This exercise uses calculated data for 14 crystals that contain selenium. The table gives net spin moment per atom, mean nearest-neighbour distance and density, obtained with r2SCAN+rVV10 in the unnamed plane-wave code. The mean atomic mass is not a calculated result. It follows directly from the chemical formula.

| crystal | structure | mean atomic mass (u) | net moment per atom (μB) | mean nearest-neighbour distance (Å) | density (g/cm³) |
|---|---|---|---|---|---|
| VW3Te4Se4 | P3m1 | 119 | 0.08 | 2.59 | 8.56 |
| VSnSe4 | C2/m | 81 | 0.19 | 2.57 | 5.75 |
| VBiSe4 | P-6m2 | 96 | 0.17 | 2.71 | 6.60 |
| V2TeSe2S | P3m1 | 70 | 0.40 | 2.49 | 5.47 |
| LaVSe4 | P-6m2 | 84 | 0.34 | 2.75 | 5.37 |
| Ti2VSe2S4 | P3m1 | 48 | 0.12 | 2.43 | 4.07 |
| PtMoSeS3 | Pm | 78 | 0.01 | 2.39 | 6.27 |
| CdCoSe2 | P-4m2 | 82 | 0.75 | 2.60 | 5.82 |
| VSe2 | P6_3/mmc | 70 | 0.33 | 2.49 | 5.61 |
| VAsSe4 | P-6m2 | 74 | 0.17 | 2.58 | 5.60 |
| Ti2CrSe2S4 | P3m1 | 48 | 0.24 | 2.43 | 4.11 |
| VSbSe4 | P-6m2 | 81 | 0.17 | 2.66 | 5.77 |
| Ti2MnSe2S4 | P3m1 | 49 | 0.33 | 2.42 | 4.06 |
| MgMnSe2 | P-4m2 | 59 | 0.00 | 2.53 | 3.89 |

Look at the column for the net spin moment per atom. Its largest entry, 0.75 μB, is that of CdCoSe2. Its smallest entry, 0.00 μB, is that of MgMnSe2. Does the mean nearest-neighbour distance follow the net spin moment per atom? For these crystals, no clear pattern emerges.